# Table of formation energy and mean nearest-neighbour distance for crystals of two elements

For 11 crystals of two elements, the formation energy and mean nearest-neighbour distance were calculated with r2SCAN+rVV10. The program used was the unnamed code. The table below shows the results. The mean atomic mass follows from the chemical formula alone, so it is not a calculated result.

<table>
<tr><th>crystal</th><th>formation energy (eV/atom)</th><th>mean atomic mass (u)</th><th>mean nearest-neighbour distance (Å)</th></tr>
<tr><td>CO2 (R-3c)</td><td>-1.3975</td><td>14.67</td><td>1.1606</td></tr>
<tr><td>NbSi2 (P6_222)</td><td>-0.5629</td><td>49.69</td><td>2.5724</td></tr>
<tr><td>Ti5Ni3 (P4/mmm)</td><td>-0.2949</td><td>51.93</td><td>2.5890</td></tr>
<tr><td>V3Ni (Pm-3n)</td><td>-0.1690</td><td>52.88</td><td>2.3800</td></tr>
<tr><td>Cu4Mo (I4/m)</td><td>0.3231</td><td>70.03</td><td>2.4777</td></tr>
<tr><td>MoSe2 (CdI2 type)</td><td>-0.4997</td><td>84.63</td><td>2.5446</td></tr>
<tr><td>InAg4 (P-6m2)</td><td>0.0309</td><td>109.26</td><td>2.8927</td></tr>
<tr><td>HfSe2 (CdI2 type)</td><td>-1.5453</td><td>112.14</td><td>2.6686</td></tr>
<tr><td>HfPd3 (R-3m)</td><td>-0.8848</td><td>124.44</td><td>2.7756</td></tr>
<tr><td>TiIr3 (Cu3Au type)</td><td>-0.7780</td><td>156.13</td><td>2.7154</td></tr>
<tr><td>HfAu3 (R-3m)</td><td>-0.3579</td><td>192.35</td><td>2.8362</td></tr>
</table>

The formation energy is highest for Cu4Mo, at 0.3231 eV/atom, and lowest for HfSe2, at -1.5453 eV/atom. Knowing the formation energy of a crystal in this table does not tell us much about its mean atomic mass. If we take the 3 crystals that contain hafnium, their average formation energy is -0.9293 eV/atom. The remaining crystals average -0.4185 eV/atom.